# Calculated minimum direct gap and lattice parameter a for crystals of space group Pnma

For 9 crystals of space group Pnma, the minimum direct gap and lattice parameter a were calculated with optB88-vdW using SIESTA. The values are given below.

```json
[
  {"crystal": "YAlO3", "minimum direct gap (eV)": 5.7, "a (Å)": 5.37},
  {"crystal": "CdF2", "minimum direct gap (eV)": 2.9, "a (Å)": 5.90},
  {"crystal": "CaF2", "minimum direct gap (eV)": 7.7, "a (Å)": 5.97},
  {"crystal": "PbF2", "minimum direct gap (eV)": 4.5, "a (Å)": 6.45},
  {"crystal": "BaF2", "minimum direct gap (eV)": 7.1, "a (Å)": 6.69},
  {"crystal": "BaH2", "minimum direct gap (eV)": 3.6, "a (Å)": 6.79},
  {"crystal": "PbICl", "minimum direct gap (eV)": 2.8, "a (Å)": 8.16},
  {"crystal": "SnICl", "minimum direct gap (eV)": 2.4, "a (Å)": 8.29},
  {"crystal": "GeICl", "minimum direct gap (eV)": 2.4, "a (Å)": 8.41}
]
```

A larger lattice parameter a mostly goes together with a smaller minimum direct gap in this table. An exception is found for BaF2 and CdF2: BaF2 has the larger lattice parameter a of the two (6.69 Å against 5.90 Å), yet its minimum direct gap is larger (7.1 eV against 2.9 eV). A further exception is found for CaF2 and YAlO3: CaF2 has the larger lattice parameter a of the two (5.97 Å against 5.37 Å), yet its minimum direct gap is larger (7.7 eV against 5.7 eV). BaF2 and BaH2 have almost the same lattice parameter a (6.69 Å and 6.79 Å), but clearly differ in minimum direct gap (7.1 eV and 3.6 eV). A mean minimum direct gap of 2.5 eV is obtained for the 3 crystals that contain chlorine, compared with 5.2 eV for the others.